## Calculated effective hole mass and density of crystals that contain phosphorus

The table below lists the effective hole mass and density of 12 crystals that contain phosphorus. I calculated all values with PBE in VASP.

| crystal | structure | hole mass (mₑ) | density (g/cm³) |
|---|---|---|---|
| Al3Ga3AsP5 | Pmm2 | 0.272 | 3.38 |
| Al5InAsP5 | R3 | 0.393 | 3.00 |
| Al5GaP6 | Cm | 0.408 | 2.59 |
| Al2GaAs2P | Cm | 0.218 | 3.72 |
| Li4ZnCd3P4 | P-43m | 0.181 | 4.18 |
| Li3PSe2S2 | Fmm2 | 1.198 | 2.63 |
| Al3Ga2BP6 | P3m1 | 0.326 | 2.98 |
| Al5SbAs3P3 | Cm | 0.402 | 3.49 |
| GaAlP2 | Pmn2_1 | 0.273 | 3.16 |
| GaB3Sb2P2 | R3m | 0.232 | 4.89 |
| AlGa5As3P3 | Pm | 0.158 | 4.32 |
| Ca8SbAsP2I4 | P-1 | 0.623 | 3.55 |

The highest density in the table belongs to GaB3Sb2P2 (4.89 g/cm³), the lowest to Al5GaP6 (2.59 g/cm³). On the whole, effective hole mass falls as density rises in this table, though not in every case. Compare Ca8SbAsP2I4 with Al3Ga2BP6: with density values of 3.55 g/cm³ and 2.98 g/cm³, the density of Ca8SbAsP2I4 is higher. Its effective hole mass, however, is larger, at 0.623 mₑ against 0.326 mₑ.